## Mean nearest-neighbour distance and surface energy of films with (10-10) faces: calculated values

The mean nearest-neighbour distance and surface energy of 9 films with (10-10) faces have been calculated with MACE-MPA-0, using MACE. The results are collected in the following table.

```
crystal          crystal structure    film  mean nearest-neighbour distance (Å)  surface energy (J/m²)
Hf2CrN3(10-10)               P-3m1   8.2 Å                               2.0464                  2.281
LuSc2N3(10-10)               P-3m1   8.4 Å                               2.1052                  2.587
Cr2AlC(10-10)             P6_3/mmc  12.3 Å                               2.1062                  2.862
V2AlC(10-10)              P6_3/mmc  12.6 Å                               2.1589                  2.994
CoGe2(10-10)             CdI2 type  10.5 Å                               2.3682                  0.362
Al3CoNi2(10-10)              P-3m1  14.0 Å                               2.4396                  1.956
Mg3Te2Se(10-10)             P6_3mc   3.9 Å                               2.6241                  0.263
Sc2Al(10-10)              P6_3/mmc  16.8 Å                               2.8921                  1.413
LiCd(10-10)                   R-3m   4.3 Å                               2.9166                  0.541
```

A tendency is seen for the mean nearest-neighbour distance to fall as the surface energy rises: a higher surface energy mostly goes with a smaller mean nearest-neighbour distance. Against the trend, a higher surface energy is found for V2AlC(10-10) than for Hf2CrN3(10-10) (2.994 J/m² and 2.281 J/m²), whereas the mean nearest-neighbour distance of V2AlC(10-10) is larger: 2.1589 Å, compared with 2.0464 Å. Sc2Al(10-10) and CoGe2(10-10) also depart from the tendency. Although a higher surface energy is obtained for Sc2Al(10-10) (1.413 J/m², compared with 0.362 J/m² for CoGe2(10-10)), its mean nearest-neighbour distance of 2.8921 Å is larger than the 2.3682 Å found for CoGe2(10-10). The lowest surface energy was calculated for Mg3Te2Se(10-10) and the highest for V2AlC(10-10), with values of 0.263 J/m² and 2.994 J/m² respectively. The mean surface energy is 2.306 J/m² for the 4 crystals that contain aluminium and 1.207 J/m² for all others.